Results for crystals of three elements: formation energy and density

My calculations with MACE-MPA-0 in MACE gave the formation energy and density of the 16 crystals of three elements shown in the table.

\begin{tabular}{lrrr}
\hline
crystal & structure & formation energy (eV/atom) & density (g/cm³) \\
\hline
Pb2TeSe & P2/m & -0.492 & 7.86 \\
ZnNiSb & half-Heusler & -0.231 & 7.67 \\
TiPtSi & half-Heusler & -0.948 & 8.75 \\
ZnSnSb2 & I-42d & -0.060 & 5.51 \\
Ga4InN5 & I-4 & -0.397 & 6.20 \\
LiAsO3 & R-3 & -1.720 & 4.26 \\
LaRh2As2 & P4/nmm & -0.986 & 8.70 \\
Al2GaSb3 & Cc & -0.170 & 4.53 \\
Y5In3O12 & P1 & -2.907 & 5.91 \\
Cd3Te2Se & P-6m2 & -0.314 & 6.79 \\
ZrTiN2 & Pmmn & -1.707 & 6.31 \\
Mg3SiO & Pm-3m & -1.030 & 2.52 \\
LuAgSe2 & P2\_12\_12\_1 & -1.198 & 7.54 \\
CaOsS3 & cubic perovskite & -0.396 & 5.20 \\
WSiC2 & Pmn2\_1 & 0.160 & 8.53 \\
Ta3CN2 & P-3m1 & -0.775 & 14.62 \\
\hline
\end{tabular}

At the top of the range for density is Ta3CN2 with 14.62 g/cm³, and at the bottom is Mg3SiO with 2.52 g/cm³. Comparing the formation energy with the density, I did not see a consistent pattern in these crystals.